For 12 crystals of two elements, the volume per atom and minimum direct gap were calculated with MS2 using VASP 6.6.1. The results are given in the table.

| crystal | structure | volume per atom (Å³) | minimum direct gap (eV) |
|---|---|---|---|
| TiGe | zinc blende | 24.59 | 0.240 |
| SiGe7 | Cmm2 | 22.55 | 0.266 |
| TiC | zinc blende | 13.14 | 0.576 |
| Si7Sn | P-43m | 21.60 | 0.612 |
| FeSi | P2_13 | 10.66 | 0.668 |
| PbTe | rock salt | 33.60 | 0.729 |
| Si3Sn | P-4m2 | 23.31 | 0.858 |
| SiGe | R-3m | 21.38 | 0.938 |
| Li3Bi | P6_3/mmc | 20.37 | 1.028 |
| ZnTe | R3m | 27.96 | 1.607 |
| GaN | NiAs type | 9.58 | 1.803 |
| KO | P4_2/mnm | 20.94 | 2.482 |

In this set of crystals, the volume per atom does not follow the minimum direct gap in any clear way. KO has the largest minimum direct gap of all entries, 2.482 eV, while TiGe has the smallest minimum direct gap, 0.240 eV. The 3 crystals that contain germanium have a mean minimum direct gap of 0.481 eV, compared with 1.151 eV for the others.